Crystals of two elements: computed transverse speed of sound, elastic constant C12, minimum direct gap and elastic constant C33

The calculations covered 8 crystals of two elements. They were done in VASP 6.6.1 with PBEsol. The table records the transverse speed of sound, elastic constant C12, minimum direct gap and elastic constant C33 for each.

| crystal | structure | transverse speed of sound (km/s) | C12 (GPa) | minimum direct gap (eV) | C33 (GPa) |
|---|---|---|---|---|---|
| Si7C | I-42m | 5.41 | 77.14 | 0.246 | 186 |
| AgBr | wurtzite | 0.85 | 35.48 | 0.909 | 43 |
| Y2S3 | P-3m1 | 2.13 | 67.48 | 1.923 | 85 |
| BaO | NiAs type | 2.17 | 67.46 | 2.441 | 172 |
| BeH2 | rutile | 7.87 | 59.04 | 4.292 | 256 |
| MgH2 | rutile | 4.74 | 41.74 | 4.408 | 134 |
| CO2 | P4_12_12 | 6.54 | 24.39 | 6.654 | 215 |
| BN | wurtzite | 10.55 | 139.89 | 8.200 | 1052 |

The transverse speed of sound was highest for BN (10.55 km/s) and lowest for AgBr (0.85 km/s). Transverse speed of sound and elastic constant C33 tended to rise together. A higher transverse speed of sound usually came with a higher elastic constant C33. Compare MgH2 with BaO. The transverse speed of sound of MgH2 was 4.74 km/s, that of BaO was 2.17 km/s. The elastic constant C33 came to 134 GPa and 172 GPa. So the elastic constant C33 of MgH2 was lower, against the tendency.